**Comparing minimum optical phonon frequency and Young's modulus across crystals of space group Pmn2_1**

The following table covers 14 crystals of space group Pmn2_1. It shows their calculated minimum optical phonon frequency and Young's modulus, obtained with PET-MAD-S 1.6 in UPET.

| crystal | min. optical phonon at Γ (cm⁻¹) | Young's modulus (GPa) |
|---|---|---|
| ScNbB2 | 178 | 339.10 |
| TiWO4 | 117 | 295.19 |
| ZrIrSi2 | 98 | 163.92 |
| HfIrSi2 | 91 | 168.67 |
| Pd2SiSn | 81 | 123.15 |
| MgZnO2 | 79 | 102.81 |
| GaPd2Sb | 73 | 100.50 |
| MgAl2InSi2 | 71 | 51.89 |
| Al2SeS | 67 | 48.02 |
| Ag2PdSn | 59 | 76.50 |
| GeSn2C | 57 | 113.15 |
| ZrPtGe2 | 48 | 90.60 |
| Ga2AsCl | 46 | 34.14 |
| AlCd2AgS4 | 36 | 48.54 |

For the minimum optical phonon frequency, the two ends of the range are ScNbB2 and AlCd2AgS4. ScNbB2 sits at the top with 178 cm⁻¹, and AlCd2AgS4 sits at the bottom with 36 cm⁻¹. Most crystals with a higher minimum optical phonon frequency also have a higher Young's modulus. This is a tendency, not a strict rule.

Not every pair fits. Compare MgAl2InSi2 (minimum optical phonon frequency 71 cm⁻¹, Young's modulus 51.89 GPa) with GeSn2C (minimum optical phonon frequency 57 cm⁻¹, Young's modulus 113.15 GPa). The minimum optical phonon frequency is higher for MgAl2InSi2, and yet the Young's modulus is lower. A further exception comes from Al2SeS and ZrPtGe2. Here Al2SeS has a higher minimum optical phonon frequency of 67 cm⁻¹, while ZrPtGe2 has 48 cm⁻¹. Even so, the Young's modulus of Al2SeS is lower: 48.02 GPa against 90.60 GPa.